We calculated the mean nearest-neighbour distance and density of 16 crystals that contain calcium. The method was PBEsol. The program was GPAW. The results are collected in the table below. The mean atomic mass is not a calculated result. It follows directly from the chemical formula.

| crystal | structure | mean nearest-neighbour distance (Å) | density (g/cm³) | mean atomic mass (u) |
|---|---|---|---|---|
| Sr2CaPbO | P4/mmm | 2.7041 | 5.73 | 87.7 |
| Rb2CaSnIBr5 | Pmmm | 3.0879 | 3.70 | 85.6 |
| NaCaLaBr6 | P312 | 2.9027 | 3.83 | 75.7 |
| CaBr2 | fluorite | 3.0524 | 3.79 | 66.6 |
| CaZn2Ge2 | P4/nmm | 2.6250 | 5.58 | 63.2 |
| Ca4GaSb | R-3m | 3.0795 | 2.98 | 58.6 |
| Ca4As2Se | P-6m2 | 2.7841 | 2.57 | 55.6 |
| Ca6As3Br2Cl | P31m | 2.8514 | 3.02 | 55.0 |
| CaMgScGe2 | Cmmm | 2.7401 | 4.02 | 50.9 |
| Ca2SeO | P4/mmm | 2.7255 | 3.58 | 43.8 |
| Ca2PdO3 | Immm | 2.0756 | 5.00 | 39.1 |
| Ca2SnO4 | Pbam | 2.1537 | 4.82 | 37.6 |
| Ca2Si | antifluorite | 3.0750 | 2.01 | 36.1 |
| Ca2TiSnO6 | Amm2 | 1.9972 | 4.57 | 34.3 |
| Ca2FeCl2O2 | I4/mmm | 2.2940 | 3.62 | 34.1 |
| CaFe2O4 | Cmcm | 1.9848 | 5.03 | 30.8 |

The mean nearest-neighbour distance and the density tend to move in opposite directions. Where the mean nearest-neighbour distance is larger, the density is usually lower. A few crystals may not follow this. The trend has exceptions, and Sr2CaPbO and Ca2TiSnO6 are one example. Sr2CaPbO has a larger mean nearest-neighbour distance than Ca2TiSnO6 (2.7041 Å versus 1.9972 Å). Still, the density of Sr2CaPbO is higher (5.73 g/cm³ versus 4.57 g/cm³). Look at Sr2CaPbO and CaMgScGe2. They nearly share the same mean nearest-neighbour distance: 2.7041 Å against 2.7401 Å. But the density of Sr2CaPbO is 5.73 g/cm³, while that of CaMgScGe2 is 4.02 g/cm³.

Calculations like these cannot tell us whether every one of these crystals can be made. Some of them exist only on paper.